Calculated elastic constant C11 and estimated Vickers hardness of crystals that contain indium

Calculated values of the elastic constant C11 and estimated Vickers hardness are reported here for 14 crystals that contain indium. All calculations were carried out in VASP at the r2SCAN level.

```
crystal    structure  C11 (GPa)  estimated Vickers hardness (GPa)
InAlSb2        I-42d       75.1                              4.13
AlIn2Sb3        P3m1       86.1                              3.83
In2SbAs        P-4m2       87.2                              3.71
AlIn2Sb3       I-4m2       88.4                              3.82
AlInSbAs        P3m1      100.1                              4.51
GaIn5As6        P31m      104.6                              4.65
AlIn2As3       I-4m2      116.8                              5.05
AlGaInAs3       P3m1      123.6                              5.85
AlIn2AsP2       P3m1      126.2                              5.61
In3As2N        I-4m2      129.2                              4.73
GaIn2P3         P3m1      132.5                              5.97
AlIn2P3        I-4m2      137.5                              5.96
AlIn2N3        I-4m2      285.8                             11.03
Al2GaInN4      P-4m2      361.8                             15.02
```

Where the estimated Vickers hardness is higher, the elastic constant C11 is mostly higher too. An exception is found in InAlSb2 and In2SbAs: the estimated Vickers hardness of InAlSb2 is higher (4.13 GPa against 3.71 GPa), yet its elastic constant C11 is lower (75.1 GPa against 87.2 GPa). Averaged over the 3 crystals that contain nitrogen, the estimated Vickers hardness is 10.26 GPa, while the remaining crystals average 4.83 GPa. The highest estimated Vickers hardness in the table is found for Al2GaInN4 (15.02 GPa), the lowest for In2SbAs (3.71 GPa).